## Crystals of space group P6_222: band gaps

Using GPAW with GLLB-SC, the band gaps were calculated for 10 crystals of space group P6_222. The table shows the results. The crystal structures were relaxed beforehand with PBEsol, a different method from the one used for these values. Unlike the other columns, the mean atomic mass is not calculated but taken from the formula.

| crystal | band gap (eV) | mean atomic mass (u) |
|---|---|---|
| MoSi2 | 0.3 | 50.7 |
| SnS2 | 2.1 | 60.9 |
| SiSe2 | 2.1 | 62.0 |
| SiS2 | 3.8 | 30.7 |
| TiO2 | 5.9 | 26.6 |
| CdF2 | 7.6 | 50.1 |
| ZnF2 | 8.3 | 34.5 |
| SiO2 | 9.7 | 20.0 |
| CO2 | 9.8 | 14.7 |
| BeF2 | 14.6 | 15.7 |

- On the whole, the band gap is smaller where the mean atomic mass is higher.
- Compare CdF2 with SiS2. The mean atomic mass of CdF2 is higher (50.1 u against 30.7 u), while its band gap is larger (7.6 eV against 3.8 eV).
- A second exception involves ZnF2 and TiO2. ZnF2 has the higher mean atomic mass (34.5 u against 26.6 u), yet its band gap of 8.3 eV is larger than the 5.9 eV found for TiO2.
- The band gap ranges from 0.3 eV for MoSi2 to 14.6 eV for BeF2.
- With almost equal mean atomic mass, 50.7 u for MoSi2 and 50.1 u for CdF2, the two crystals still differ clearly in band gap, 0.3 eV against 7.6 eV.